This table lists the net spin moment per atom and volume per atom of 6 crystals that contain aluminium, calculated with HISS in the unnamed code.

```
crystal	net moment per atom (μB)	volume per atom (Å³)
TiAlAg2 (P4/mmm)	0.35	16.9
AlFeAu2O4 (R-3m)	0.62	11.7
Al2NiS4 (C2/m)	0.00	16.6
V6AlSn (Pm-3)	0.36	13.9
MnAlCu2 (Heusler)	1.09	13.7
TiAlCu2 (P4/mmm)	0.26	13.8
```

In general, a larger net spin moment per atom is accompanied by a smaller volume per atom, with some exceptions. TiAlAg2 and Al2NiS4 run against the tendency: with a net spin moment per atom of 0.35 μB against 0.00 μB, TiAlAg2 has the larger net spin moment per atom, whereas its volume per atom, 16.9 Å³ against 16.6 Å³, is larger. Within the table, the net spin moment per atom is largest for MnAlCu2, at 1.09 μB, and smallest for Al2NiS4, at 0.00 μB.